# Crystals of space group P3m1: maximum zone-centre phonon frequency without LO shift, mean nearest-neighbour distance, minimum optical phonon frequency and band gap

Listed below are the maximum zone-centre phonon frequency without LO shift, mean nearest-neighbour distance, minimum optical phonon frequency and band gap of 10 crystals of space group P3m1. All values were calculated with AM05 using VASP 6.6.1.

```
crystal  max. phonon at Γ, no LO shift (cm⁻¹)  mean nearest-neighbour distance (Å)  min. optical phonon at Γ (cm⁻¹)  band gap (eV)
ScAlN2                                    662                                 1.94                              207           3.24
Al2PN                                     642                                 2.02                              144           0.00
GaAlAs2                                   353                                 2.46                               64           0.73
AlAgTe2                                   290                                 2.73                               58           0.00
SiGe3                                     393                                 2.43                               45           0.23
AlAgS2                                    443                                 2.40                               41           1.84
LiAgF2                                    530                                 1.93                               40           1.68
In2SbAs                                   200                                 2.69                               36           0.00
AlCuTe2                                   357                                 2.56                               35           0.00
CdHgSeS                                   245                                 2.58                               30           0.00
```

For SiGe3 and AlAgS2, the mean nearest-neighbour distance is almost the same (2.43 Å, 2.40 Å), whereas the band gap is clearly different (0.23 eV, 1.84 eV). Crystals with a larger mean nearest-neighbour distance tend to have a smaller band gap. An exception is GaAlAs2: its mean nearest-neighbour distance is larger than that of Al2PN (2.46 Å against 2.02 Å), yet its band gap is larger (0.73 eV against 0.00 eV).